# Notes on elastic constant C44, elastic constant C13 and minimum optical phonon frequency in crystals of space group R-3m

For each of 8 crystals of space group R-3m, the elastic constant C44, elastic constant C13 and minimum optical phonon frequency were calculated with PBEsol, using the unnamed code, and are entered in the table.

| crystal | C44 (GPa) | C13 (GPa) | min. optical phonon at Γ (cm⁻¹) |
|---|---|---|---|
| Sc3AlN4 | 149.50 | 98 | 152 |
| TaCrC2 | 232.93 | 177 | 154 |
| SrNiCl6 | 20.21 | 21 | -51 |
| Pb8Te4SeS3 | 46.83 | 40 | 29 |
| In4C3 | 53.51 | 56 | 63 |
| Sc3S2 | 51.66 | 64 | 134 |
| CdCoO2 | 54.80 | 157 | 122 |
| SnPb6Te7 | 46.21 | 35 | 25 |

Most crystals with a higher elastic constant C44 have a higher minimum optical phonon frequency too, but the trend is not strict. Against the trend, In4C3 has a minimum optical phonon frequency of 63 cm⁻¹, lower than the 134 cm⁻¹ of Sc3S2, even though its elastic constant C44 of 53.51 GPa is higher than the 51.66 GPa of Sc3S2. The highest minimum optical phonon frequency in the table is that of TaCrC2 (154 cm⁻¹), the lowest that of SrNiCl6 (-51 cm⁻¹).

Frequencies listed as negative are imaginary. Where they occur, the structure is not stable in this form.